The table below lists the lattice parameter a, density of states near the Fermi level and density of 8 crystals of space group P3m1 that contain carbon, all calculated with rVV10 in the unnamed code.

| crystal | a (Å) | DOS within 0.2 eV of the Fermi level (states/eV per atom) | density (g/cm³) |
|---|---|---|---|
| Si2SnC3 | 2.917 | 0.2 | 4.434 |
| TaC | 3.049 | 0.7 | 12.538 |
| TaSi4Ge2C3 | 3.062 | 0.3 | 5.356 |
| Si5GeC4 | 3.079 | 0.2 | 3.267 |
| TaSi2SnC2 | 3.115 | 0.6 | 7.145 |
| SnC | 3.190 | 0.2 | 6.207 |
| Si4Ge2PbC3 | 3.201 | 0.2 | 5.261 |
| GePb4C3 | 3.932 | 0.3 | 8.513 |

The largest lattice parameter a in the table belongs to GePb4C3, at 3.932 Å, and the smallest to Si2SnC3, at 2.917 Å. We see no systematic link between the density and the lattice parameter a among these crystals. Averaged over the 5 crystals that contain silicon, the lattice parameter a comes to 3.075 Å. For the remaining crystals the mean is 3.390 Å.